We computed the volume per atom and density of 8 crystals that contain silicon at the rigid-ion Morse level in LAMMPS, and the table gathers the values. The mean atomic mass listed alongside is simply derived from each formula.

| crystal | volume per atom (Å³) | mean atomic mass (u) | density (g/cm³) |
|---|---|---|---|
| Zr3SiO8 (Immm) | 11.74 | 36 | 5.1 |
| SiO2 (Cmce) | 17.64 | 20 | 1.9 |
| SiGe3O8 (Imm2) | 9.15 | 31 | 5.7 |
| ZrSiO4 (P4/mmm) | 9.79 | 31 | 5.2 |
| Si2GeSnO8 (P3m1) | 20.61 | 31 | 2.5 |
| SiGe3O8 (Pmm2) | 9.15 | 31 | 5.7 |
| TiZnNi3SiO8 (R3m) | 10.04 | 32 | 5.3 |
| SnSiO4 (P-3m1) | 22.28 | 35 | 2.6 |

Broadly, where the density is higher, the volume per atom is smaller. SnSiO4 and SiO2 run against this pattern. SnSiO4 has the higher density (2.6 g/cm³ vs. 1.9 g/cm³), and still its volume per atom, 22.28 Å³, is larger than the 17.64 Å³ found for SiO2. Since density is the mean atomic mass divided by the volume per atom, the heavier atoms of SnSiO4 (35 u, against 20 u for SiO2) explain why it is denser despite its larger volume per atom.